Crystals that contain zirconium: formation energy, mean nearest-neighbour distance and density

The table below lists the formation energy, mean nearest-neighbour distance and density of 9 crystals that contain zirconium, all calculated with r2SCAN in GPAW 26.7.0.

```
crystal               formation energy (eV/atom)  mean nearest-neighbour distance (Å)  density (g/cm³)
ZrSiO4 (F-43m)                             −3.18                               1.6809            2.176
Ba3ZrTi2O9 (P4mm)                          −3.43                               2.1554            6.047
ZrVN2 (P4/mmm)                             −1.53                               2.2183            6.460
ZrNbN2 (R-3m)                              −1.55                               2.2428            7.781
Zr2CN (Pmmn)                               −1.37                               2.3026            6.898
ZrHfC2 (R-3m)                              −1.10                               2.3343            9.530
ZrHfTi2S8 (C222)                           −1.52                               2.4412            3.889
ZrWSi2Ge2 (C2)                             −0.22                               2.5738            8.302
Zr3Ta2Si3 (P6_3/mcm)                       −0.83                               2.7066            8.380
```

The largest mean nearest-neighbour distance belongs to Zr3Ta2Si3 (2.7066 Å). The smallest mean nearest-neighbour distance belongs to ZrSiO4 (1.6809 Å). On the whole, the formation energy goes up with the mean nearest-neighbour distance: where the mean nearest-neighbour distance is larger, the formation energy tends to be higher too. Not every pair fits. Ba3ZrTi2O9 has a mean nearest-neighbour distance of 2.1554 Å and ZrSiO4 one of 1.6809 Å, so the mean nearest-neighbour distance of Ba3ZrTi2O9 is larger, but the formation energy of Ba3ZrTi2O9 is lower: −3.43 eV/atom, compared with −3.18 eV/atom for ZrSiO4.